## Summary of minimum optical phonon frequency and elastic constant C12 for crystals of three elements

Listed below are 9 crystals of three elements together with their minimum optical phonon frequency and elastic constant C12. Each value comes from a calculation with LDA in Quantum ESPRESSO.

```json
[
  {"crystal": "Zn4WO7 (F-43m)", "min. optical phonon at Γ (cm⁻¹)": 69.7, "C12 (GPa)": 163},
  {"crystal": "Ga2BP3 (P3m1)", "min. optical phonon at Γ (cm⁻¹)": 75.5, "C12 (GPa)": 57},
  {"crystal": "SiSn3C4 (P-43m)", "min. optical phonon at Γ (cm⁻¹)": 142.4, "C12 (GPa)": 116},
  {"crystal": "InB2N3 (P3m1)", "min. optical phonon at Γ (cm⁻¹)": 146.3, "C12 (GPa)": 168},
  {"crystal": "HfTi2C3 (I4/mmm)", "min. optical phonon at Γ (cm⁻¹)": 183.0, "C12 (GPa)": 166},
  {"crystal": "RuWSi (half-Heusler)", "min. optical phonon at Γ (cm⁻¹)": 218.0, "C12 (GPa)": 211},
  {"crystal": "Al2PN (R-3m)", "min. optical phonon at Γ (cm⁻¹)": 230.0, "C12 (GPa)": 128},
  {"crystal": "V2CO (R-3m)", "min. optical phonon at Γ (cm⁻¹)": 244.9, "C12 (GPa)": 205},
  {"crystal": "InBN2 (P-4m2)", "min. optical phonon at Γ (cm⁻¹)": 249.8, "C12 (GPa)": 78}
]
```

Knowing the elastic constant C12 of a crystal in this table says little about its minimum optical phonon frequency. Of the crystals in the table, 3 contain boron. Their mean elastic constant C12 is 101 GPa, while the remaining crystals average 165 GPa.